# The density, volume per atom and formation energy of crystals of two elements from calculation

The table below gives the density, volume per atom and formation energy for 9 crystals of two elements, all of them calculated with PBE+D3(BJ) in VASP.

\begin{tabular}{lrrrr}
\hline
crystal & structure & density (g/cm³) & volume per atom (Å³) & formation energy (eV/atom) \\
\hline
BiP & wurtzite & 6.5 & 30.6 & 0.2630 \\
PSe & P-3m1 & 4.7 & 19.3 & 0.0497 \\
Ga3Au & P6\_3/mmc & 9.4 & 18.0 & -0.0271 \\
WS3 & P4/nmm & 4.1 & 28.3 & -0.1096 \\
Mg3As2 & Pn-3m & 3.2 & 23.0 & -0.4303 \\
CdSe & rock salt & 7.0 & 22.7 & -0.4914 \\
AgF2 & fluorite & 6.1 & 13.2 & -0.9599 \\
HfSe2 & P6\_3/mmc & 7.7 & 24.2 & -1.1606 \\
Al4O3 & P2\_1/m & 3.0 & 12.2 & -1.8774 \\
\hline
\end{tabular}

Knowing the formation energy of a crystal here gives no clear indication of its density. The calculated density is lowest for Al4O3, with 3.0 g/cm³, and highest for Ga3Au, with 9.4 g/cm³.